Crystals that contain selenium and their densities

For 12 crystals that contain selenium, this entry gives densities as obtained from PBEsol calculations in VASP 6.6.1. Mean atomic masses in the table come directly from the formulas, not from the calculations.

```
crystal       structure  mean atomic mass (u)  density (g/cm³)
Pb2TeSe            Pmmm                   155             8.33
Au3Se2          P-42_1m                   150            11.41
CdPb5Se6           C2/m                   135             8.19
Pt2SeS             P4_2                   125            11.45
Cd2Pb2TeSe2S     P4/mmm                   120             7.60
RbCd2AsSe         I-4m2                    93             4.65
BeCdTeSe           Amm2                    82             6.13
ZnCdSeS            Pmm2                    72             5.11
Li2Sc2Te3Se         R3m                    71             3.88
GeSeS                Cc                    61             4.03
SeS              P4/mmm                    56             4.82
ZnHgSe2O8            Pm                    46             5.84
```

In most cases, a crystal whose mean atomic mass is higher also has a higher density. RbCd2AsSe runs against this tendency: its mean atomic mass of 93 u is higher than that of ZnHgSe2O8 (46 u), yet its density, 4.65 g/cm³, is lower than the 5.84 g/cm³ of ZnHgSe2O8. Although the atoms of RbCd2AsSe are heavier, it is the less dense of the two because they take up more room: 33.158 Å³ per atom against 13.067 Å³ for ZnHgSe2O8. Density is the mean atomic mass divided by the volume per atom, so the larger volume outweighs the extra mass. The density ranges from 3.88 g/cm³ for Li2Sc2Te3Se to 11.45 g/cm³ for Pt2SeS.